Results for point defects in crystals that contain gold: change in volume per atom and distance to the site's neighbours

Calculations with PET-MAD-S 1.6 in UPET 0.3.1 give the change in volume per atom and distance to the site's neighbours of 15 point defects in crystals that contain gold, collected in the table.

<table>
<tr><th>crystal</th><th>crystal structure</th><th>defect</th><th>change in volume (%)</th><th>mean distance to neighbours (Å)</th></tr>
<tr><td>AuPtSn4</td><td>R-3m</td><td>Bi-doped, cell of 24 atoms</td><td>1.145</td><td>3.168</td></tr>
<tr><td>LaAu</td><td>Cmcm</td><td>Cu-doped, −0.5% biaxial strain in the (001) plane, cell of 24 atoms</td><td>-0.610</td><td>3.105</td></tr>
<tr><td>Hf2Au</td><td>I4/mmm</td><td>Zr-doped, −0.75% biaxial strain in the (001) plane, cell of 27 atoms</td><td>0.133</td><td>3.085</td></tr>
<tr><td>CuAuSn2</td><td>P-6m2</td><td>Pb-doped, cell of 32 atoms</td><td>0.739</td><td>2.949</td></tr>
<tr><td>AlAu4</td><td>R-3m</td><td>In-doped, cell of 35 atoms</td><td>1.622</td><td>2.925</td></tr>
<tr><td>YZn4Au</td><td>P6/mmm</td><td>16.7% Ag</td><td>0.130</td><td>2.900</td></tr>
<tr><td>In3Au2Sn</td><td>R3m</td><td>Cd-doped, cell of 24 atoms</td><td>-0.878</td><td>2.868</td></tr>
<tr><td>Ta3Au</td><td>Pm-3n</td><td>12.5% Zn</td><td>-0.598</td><td>2.852</td></tr>
<tr><td>Au3Pt3Mo2</td><td>P4mm</td><td>8.33% Zn</td><td>-0.735</td><td>2.822</td></tr>
<tr><td>ScAuSn</td><td>half-Heusler</td><td>Ag-doped, cell of 48 atoms</td><td>0.117</td><td>2.806</td></tr>
<tr><td>Cu5AuSn6</td><td>P-3m1</td><td>5.56% In</td><td>-0.142</td><td>2.777</td></tr>
<tr><td>LaNiAuSn2</td><td>Cmme</td><td>Sb-doped, cell of 30 atoms</td><td>0.059</td><td>2.748</td></tr>
<tr><td>Cu5Au3Sn8</td><td>P2/m</td><td>12.5% Ga</td><td>-2.164</td><td>2.707</td></tr>
<tr><td>AlGaAu</td><td>R-3m</td><td>Cu-doped, cell of 24 atoms</td><td>-1.790</td><td>2.525</td></tr>
<tr><td>Y2AgAuO4</td><td>P-6m2</td><td>Sn-doped, cell of 32 atoms</td><td>-1.284</td><td>2.111</td></tr>
</table>

The largest distance to the site's neighbours belongs to Bi-doped AuPtSn4 (3.168 Å), the smallest to Sn-doped Y2AgAuO4 (2.111 Å). Crystals with a larger change in volume per atom tend to have a larger distance to the site's neighbours as well.

Sb-doped LaNiAuSn2 departs from this trend: its change in volume per atom of 0.059 % exceeds the -0.878 % of Cd-doped In3Au2Sn, yet its distance to the site's neighbours of 2.748 Å is smaller than the 2.868 Å of Cd-doped In3Au2Sn. YZn4Au with 16.7% Ag and Cu-doped LaAu break the trend as well: the change in volume per atom of YZn4Au with 16.7% Ag is larger (0.130 % against -0.610 %), while its distance to the site's neighbours is smaller (2.900 Å against 3.105 Å).